Computed effective hole mass, volume per atom and minimum direct gap of crystals that contain calcium

The table holds calculated effective hole mass, volume per atom and minimum direct gap. It covers 9 crystals that contain calcium. The method is r2SCAN, and the program is GPAW. Mean atomic masses were not calculated by the method. They are taken from the formula.

```json
[
  {"crystal": "CaMg2CdO4", "structure": "Cm", "mean atomic mass (u)": 33.14, "hole mass (mₑ)": 2.442, "volume per atom (Å³)": 14.37, "minimum direct gap (eV)": 2.4},
  {"crystal": "Ca2AuN", "structure": "Heusler", "mean atomic mass (u)": 72.78, "hole mass (mₑ)": 0.257, "volume per atom (Å³)": 18.96, "minimum direct gap (eV)": 0.8},
  {"crystal": "CaO2", "structure": "I4/mmm", "mean atomic mass (u)": 24.03, "hole mass (mₑ)": 2.001, "volume per atom (Å³)": 12.04, "minimum direct gap (eV)": 3.7},
  {"crystal": "CaMgS2", "structure": "P4/mmm", "mean atomic mass (u)": 32.13, "hole mass (mₑ)": 0.501, "volume per atom (Å³)": 20.65, "minimum direct gap (eV)": 3.0},
  {"crystal": "CaMg2N2", "structure": "P-3m1", "mean atomic mass (u)": 23.34, "hole mass (mₑ)": 0.586, "volume per atom (Å³)": 13.12, "minimum direct gap (eV)": 2.8},
  {"crystal": "Ca2GaCuSe4", "structure": "I-42m", "mean atomic mass (u)": 66.16, "hole mass (mₑ)": 3.562, "volume per atom (Å³)": 28.12, "minimum direct gap (eV)": 1.3},
  {"crystal": "CaZrO3", "structure": "P4mm", "mean atomic mass (u)": 35.86, "hole mass (mₑ)": 1.621, "volume per atom (Å³)": 14.11, "minimum direct gap (eV)": 4.5},
  {"crystal": "CaAl2C2", "structure": "P-3m1", "mean atomic mass (u)": 23.61, "hole mass (mₑ)": 0.472, "volume per atom (Å³)": 13.04, "minimum direct gap (eV)": 2.3},
  {"crystal": "CaTlBr3", "structure": "cubic perovskite", "mean atomic mass (u)": 96.83, "hole mass (mₑ)": 1.496, "volume per atom (Å³)": 35.79, "minimum direct gap (eV)": 4.1}
]
```

The effective hole mass ranges from 0.257 mₑ for Ca2AuN to 3.562 mₑ for Ca2GaCuSe4. No clear trend links minimum direct gap and effective hole mass in these data.